# Lattice parameter a and Young's modulus of crystals with the fcc structure

Below you find the lattice parameter a and Young's modulus of 8 crystals with the fcc structure. None of these values were measured. They were calculated with revTPSS in VASP 6.6.1.

```
crystal  a (Å)  Young's modulus (GPa)
Ti       4.076                    114
Y        5.025                     61
La       5.171                     41
Ir       3.833                    618
Ni       3.460                    297
Cu       3.551                    178
Au       4.085                     85
Rh       3.796                    448
```

The lattice parameter a and the Young's modulus tend to move in opposite directions. Where the lattice parameter a is larger, the Young's modulus is usually lower. A few crystals may not follow this. Be careful with this trend. For Ir, the lattice parameter a is 3.833 Å and the Young's modulus is 618 GPa. For Ni, the lattice parameter a is 3.460 Å and the Young's modulus is 297 GPa. Here the larger lattice parameter a comes with a Young's modulus that is higher. Let us start with the Young's modulus. Ir has the highest Young's modulus in the table, at 618 GPa. La has the lowest, at 41 GPa.